Entries: 6 crystals of space group P-6m2. Columns: Fermi velocity and density of states near the Fermi level, as calculated with PBE in GPAW. Structures were relaxed beforehand with r2SCAN. The mean atomic mass follows directly from the formula and is not a calculated value.

```
crystal  mean Fermi velocity (×10⁵ m/s)  DOS within 0.2 eV of the Fermi level (states/eV per atom)  mean atomic mass (u)
TaNbGe2                           3.680                                                       0.90                104.78
TaNbSi2                           3.931                                                       0.85                 82.51
TaNbC2                            5.932                                                       0.45                 74.47
TiMoN2                            4.178                                                       0.45                 42.96
HfMoN2                            4.475                                                       0.43                 75.61
ZrMoN2                            4.381                                                       0.40                 53.80
```

The Fermi velocity tends to fall as the density of states near the Fermi level rises, with some exceptions. TaNbC2 and ZrMoN2 run against this: TaNbC2 has the higher density of states near the Fermi level (0.45 states/eV per atom against 0.40 states/eV per atom), yet its Fermi velocity is higher, 5.932 ×10⁵ m/s against 4.381 ×10⁵ m/s. The Fermi velocity ranges from 3.680 ×10⁵ m/s for TaNbGe2 to 5.932 ×10⁵ m/s for TaNbC2. Along TiMoN2 4.178 ×10⁵ m/s, ZrMoN2 4.381 ×10⁵ m/s, HfMoN2 4.475 ×10⁵ m/s, one element moves down its group and the Fermi velocity rises at each step.